Project table of crystals that contain nitrogen with refractive index, static permittivity, mean nearest-neighbour distance and density

Below are calculated refractive index, static permittivity, mean nearest-neighbour distance and density for 10 crystals that contain nitrogen. The method throughout is r2SCAN, and the code is the unnamed code.

| crystal | structure | long-wavelength refractive index | static relative permittivity | mean nearest-neighbour distance (Å) | density (g/cm³) |
|---|---|---|---|---|---|
| Y2Sc2In3N7 | Imm2 | 2.9 | 74.44 | 2.305 | 6.54 |
| Sc3AlGaInN6 | Cm | 2.8 | 43.13 | 2.158 | 5.53 |
| Ca2MgN2 | Cc | 2.4 | 15.91 | 2.185 | 2.73 |
| Sr2SiGeN4 | I-4 | 2.2 | 14.12 | 1.983 | 5.03 |
| Si2SnN4 | Pm | 2.2 | 10.06 | 1.790 | 4.55 |
| AlGa5N6 | P31m | 2.3 | 9.56 | 1.921 | 5.68 |
| Al2GaN3 | P3m1 | 2.1 | 8.69 | 1.901 | 4.27 |
| Si3CN4 | Pm | 2.3 | 8.53 | 1.634 | 2.98 |
| SiBPN4 | R3 | 1.9 | 6.39 | 1.494 | 2.55 |
| CuSeCN | P6_3mc | 2.1 | 5.42 | 1.508 | 3.58 |

No crystal in the table has a mean nearest-neighbour distance above that of Y2Sc2In3N7 (2.305 Å) or below that of SiBPN4 (1.494 Å). The static permittivity and the mean nearest-neighbour distance mostly rise together here, with a few crystals out of step. For Sc3AlGaInN6 and Ca2MgN2 the rule breaks down. The static permittivity is 43.13 for Sc3AlGaInN6 and 15.91 for Ca2MgN2, while the mean nearest-neighbour distance is 2.158 Å for Sc3AlGaInN6 and 2.185 Å for Ca2MgN2, so the mean nearest-neighbour distance of Sc3AlGaInN6 is smaller.